# Table of densities of states near the Fermi level: crystals that contain mercury

Using FLEUR MaX-R8.1, the densities of states near the Fermi level of 14 crystals that contain mercury were calculated with PBEsol. The results are set out in the table below. Before these calculations, the structures were relaxed with r2SCAN. The mean atomic mass is not a result of the calculations. It follows directly from the chemical formula.

```
crystal           structure  DOS within 0.2 eV of the Fermi level (states/eV per atom)  mean atomic mass (u)
CsHgCl3    cubic perovskite                                                      0.138                    88
LiHg              CsCl type                                                      0.304                   104
RbHgBr3    cubic perovskite                                                      0.181                   105
Hg2PCl                 P3m1                                                      0.160                   117
HgSnTeS              P4/mmm                                                      0.265                   120
Hg2SeS                 R-3m                                                      0.517                   128
HgZnTe2              P4/mmm                                                      0.440                   130
Hg2O                  Pn-3m                                                      0.239                   139
Hg4TeSe3               Cmmm                                                      0.555                   146
Hg4Te2SeS              C2/m                                                      0.566                   146
HgPbTeSe                R3m                                                      0.191                   154
GaHgRe2              P4/mmm                                                      0.917                   161
HgPt3            Cu3Au type                                                      1.017                   196
HgPb2                I4/mcm                                                      0.477                   205
```

Looking down the column for density of states near the Fermi level, we find the highest value for HgPt3 (1.017 states/eV per atom) and the lowest for CsHgCl3 (0.138 states/eV per atom). On the whole, the density of states near the Fermi level is higher where the mean atomic mass is higher, though the tendency is not without exceptions. An exception is HgPbTeSe: its mean atomic mass is higher than that of Hg2SeS (154 u against 128 u), yet its density of states near the Fermi level is lower (0.191 states/eV per atom against 0.517 states/eV per atom).